The following table brings together 6 films with (010) faces, with band gap, surface energy, electron affinity and mean nearest-neighbour distance for each, as calculated with r2SCAN in the unnamed program.

| crystal | crystal structure | film | band gap (eV) | surface energy (J/m²) | electron affinity (eV) | mean nearest-neighbour distance (Å) |
|---|---|---|---|---|---|---|
| BaMgF4(010) | Cmc2_1 | 14.6 Å | 7.609 | 0.4 | 0.91 | 2.0726 |
| HfO2(010) | Pnma | 4.9 Å | 5.114 | 1.1 | 2.67 | 2.0060 |
| YS2(010) | C2/m | 6.4 Å | 1.876 | 0.8 | 2.93 | 2.4828 |
| SrSnS3(010) | Pnma | 3.9 Å | 3.019 | 0.2 | 3.77 | 2.4930 |
| Ge2SnTe2S(010) | Cm | 8.4 Å | 0.934 | 0.3 | 3.89 | 2.5869 |
| NbGaO4(010) | Cmmm | 10.0 Å | 2.128 | 0.5 | 5.39 | 1.9458 |

Ge2SnTe2S(010) has the smallest band gap in the table (0.934 eV), and BaMgF4(010) the largest (7.609 eV). There is a general trend linking the two properties. Crystals whose band gap is larger mostly have an electron affinity that is smaller. Not every crystal follows suit. Although SrSnS3(010) exceeds YS2(010) in band gap, with 3.019 eV against 1.876 eV, its electron affinity of 3.77 eV is larger than that of YS2(010), which is 2.93 eV. A mean band gap of 1.943 eV for the 3 crystals that contain sulfur stands against 4.950 eV for all the others.